Results for point defects in crystals that contain zinc: outward shift of the neighbours, maximum shift of a host atom and defect formation energy

The 11 point defects in crystals that contain zinc in the table below were calculated with SevenNet-0+D3(BJ) in SevenNet, and for each we give the outward shift of the neighbours, maximum shift of a host atom and defect formation energy.

```
crystal	crystal structure	defect	mean outward shift of neighbours (Å)	max. shift of a host atom (Å)	defect formation energy (eV)
Mg3Zn4O7	R3m	O vacancy (site 4 of 7), cell of 41 atoms	-0.10	0.271	6.103
Zn3CdHg3Te7	R3m	Hg vacancy (site 3 of 3), cell of 41 atoms	-0.43	0.439	0.654
Mg4ZnO5	R-3m	Zn vacancy, cell of 39 atoms	0.07	0.083	4.754
Zn2AlGa3O8	R-3m	O vacancy (next to 1 Al, 2 Ga and 1 Zn), cell of 27 atoms	-0.10	0.419	5.852
Zn5Te3Se2	R3m	Te-on-Se antisite (site 1 of 2), cell of 30 atoms	0.12	0.129	0.523
Zn5CdO6	P3m1	O vacancy (site 5 of 6), cell of 35 atoms	-0.12	0.296	4.437
MgZnO2	P3m1	Zn-on-Mg antisite (site 2 of 2), cell of 32 atoms	0.02	0.023	2.484
ZnSnO3	R32	Zn-on-Sn antisite, cell of 40 atoms	0.04	0.166	3.677
MgZnSn2O6	R3	Zn vacancy, cell of 39 atoms	0.11	0.165	5.325
ZnCdTe2	P-4m2	Cd vacancy, cell of 31 atoms	-0.38	0.398	1.367
ZnCdSe2	Pmc2_1	Se vacancy (site 2 of 2), cell of 31 atoms	-0.02	0.631	2.828
```

The outward shift of the neighbours and the maximum shift of a host atom largely run against each other here: a larger outward shift of the neighbours usually comes with a smaller maximum shift of a host atom. One exception is given by the Zn vacancy in MgZnSn2O6 and the Zn-on-Mg antisite in MgZnO2: the outward shift of the neighbours is larger for the Zn vacancy in MgZnSn2O6 (0.11 Å) than for the Zn-on-Mg antisite in MgZnO2 (0.02 Å), while the maximum shift of a host atom is larger for the Zn vacancy in MgZnSn2O6 (0.165 Å) than for the Zn-on-Mg antisite in MgZnO2 (0.023 Å). Splitting the table, we find a mean maximum shift of a host atom of 0.441 Å for the 4 crystals that contain cadmium and of 0.179 Å for all others. At the top end of the maximum shift of a host atom values sits the Se vacancy in ZnCdSe2 with 0.631 Å. At the bottom end is the Zn-on-Mg antisite in MgZnO2 with 0.023 Å.

All defects are neutral, and their energies refer to atoms exchanged with the pure elements.